Here are the mean nearest-neighbour distance, density and density of states near the Fermi level of 7 crystals with the half-Heusler structure. None of these values is taken from experiment: each comes from my own SCAN calculation in VASP.

```
crystal	mean nearest-neighbour distance (Å)	density (g/cm³)	DOS within 0.2 eV of the Fermi level (states/eV per atom)
YRuBi	2.859	9.207	1.21
PdPtSi	2.442	12.206	0.43
LiMgSn	2.763	3.835	0.41
PtSiGe	2.522	9.943	0.39
InNiBi	2.751	9.909	0.38
MgAuSn	2.759	8.727	0.33
PtRhSi	2.413	12.515	0.29
```

- In this table YRuBi has the largest mean nearest-neighbour distance, 2.859 Å, and PtRhSi the smallest, 2.413 Å.
- Crystals with a larger mean nearest-neighbour distance mostly have a lower density.
- The tendency does not hold for YRuBi and LiMgSn: although the mean nearest-neighbour distance of YRuBi (2.859 Å) is larger than that of LiMgSn (2.763 Å), the density of YRuBi (9.207 g/cm³) is higher than that of LiMgSn (3.835 g/cm³).
- Although LiMgSn and MgAuSn have nearly equal mean nearest-neighbour distances, 2.763 Å and 2.759 Å, their densities of 3.835 g/cm³ and 8.727 g/cm³ are clearly different.